**Survey of minimum direct gap, effective electron mass and effective hole mass in crystals that contain oxygen**

The table lists the minimum direct gap, effective electron mass and effective hole mass of 11 crystals that contain oxygen, calculated with PBEsol+U in Quantum ESPRESSO 7.5. All structures had been relaxed with PBE before these calculations. The column of mean atomic mass derives from composition alone. Not all of these crystals need be attainable in practice. Calculations of this type cannot decide that, and some exist only on paper.

```json
[
  {"crystal": "MgZnO2 (P3m1)", "mean atomic mass (u)": 30.42, "minimum direct gap (eV)": 1.8, "electron mass (mₑ)": 0.260, "hole mass (mₑ)": 0.82},
  {"crystal": "Ba2SrTi3O9 (P4mm)", "mean atomic mass (u)": 43.32, "minimum direct gap (eV)": 2.6, "electron mass (mₑ)": 0.720, "hole mass (mₑ)": 1.25},
  {"crystal": "ZrTiPb2O6 (P4mm)", "mean atomic mass (u)": 64.95, "minimum direct gap (eV)": 2.8, "electron mass (mₑ)": 1.045, "hole mass (mₑ)": 0.56},
  {"crystal": "HfTiPb2O6 (Imm2)", "mean atomic mass (u)": 73.68, "minimum direct gap (eV)": 2.8, "electron mass (mₑ)": 0.335, "hole mass (mₑ)": 0.55},
  {"crystal": "ZnSnO2 (P3m1)", "mean atomic mass (u)": 54.02, "minimum direct gap (eV)": 0.9, "electron mass (mₑ)": 0.639, "hole mass (mₑ)": 2.28},
  {"crystal": "ZrHfPb2O6 (P4mm)", "mean atomic mass (u)": 78.01, "minimum direct gap (eV)": 2.6, "electron mass (mₑ)": 0.328, "hole mass (mₑ)": 0.61},
  {"crystal": "HfTiPb2O6 (P4mm)", "mean atomic mass (u)": 73.68, "minimum direct gap (eV)": 2.8, "electron mass (mₑ)": 0.319, "hole mass (mₑ)": 0.55},
  {"crystal": "TiSiO4 (Cmmm)", "mean atomic mass (u)": 23.32, "minimum direct gap (eV)": 1.4, "electron mass (mₑ)": 0.859, "hole mass (mₑ)": 1.79},
  {"crystal": "SiGeO4 (I4_1md)", "mean atomic mass (u)": 27.45, "minimum direct gap (eV)": 2.7, "electron mass (mₑ)": 0.323, "hole mass (mₑ)": 1.28},
  {"crystal": "ZrTiPb2O6 (Imm2)", "mean atomic mass (u)": 64.95, "minimum direct gap (eV)": 2.9, "electron mass (mₑ)": 0.342, "hole mass (mₑ)": 0.54},
  {"crystal": "HfSiO4 (I4_1md)", "mean atomic mass (u)": 45.10, "minimum direct gap (eV)": 3.2, "electron mass (mₑ)": 0.474, "hole mass (mₑ)": 1.76}
]
```

Crystals with a larger effective hole mass tend to have a lower mean atomic mass. ZrHfPb2O6 and ZrTiPb2O6 (Imm2) depart from this. ZrHfPb2O6 has the larger effective hole mass (0.61 mₑ against 0.54 mₑ), yet its mean atomic mass is higher (78.01 u against 64.95 u). A further exception is ZnSnO2, which has a larger effective hole mass than MgZnO2 (2.28 mₑ against 0.82 mₑ), yet its mean atomic mass is higher: 54.02 u against 30.42 u.